Lattice parameter b, bulk modulus and volume per atom of crystals of space group Imma that contain oxygen

Listed here are 7 crystals of space group Imma that contain oxygen together with their lattice parameter b, bulk modulus and volume per atom. The calculations used SevenNet-l3i5+D3(BJ) as implemented in SevenNet.

| crystal | b (Å) | bulk modulus (GPa) | volume per atom (Å³) |
|---|---|---|---|
| LaYI2O2 | 5.7180 | 31 | 24.918 |
| BiSbBr2O2 | 5.4598 | 37 | 20.384 |
| GeSnBi2O7 | 7.3948 | 180 | 12.987 |
| Y2HfTiO7 | 7.2807 | 186 | 12.413 |
| BaZrSi2O7 | 7.1233 | 219 | 10.771 |
| YAlO3 | 7.4497 | 194 | 10.233 |
| AlInO3 | 7.5123 | 182 | 10.069 |

Crystals with a larger volume per atom mostly have a smaller lattice parameter b. GeSnBi2O7 and BaZrSi2O7 go against this: GeSnBi2O7 has the larger volume per atom of the two (12.987 Å³ against 10.771 Å³), yet its lattice parameter b is larger, 7.3948 Å against 7.1233 Å. The largest lattice parameter b in the table belongs to AlInO3, at 7.5123 Å, and the smallest to BiSbBr2O2, at 5.4598 Å.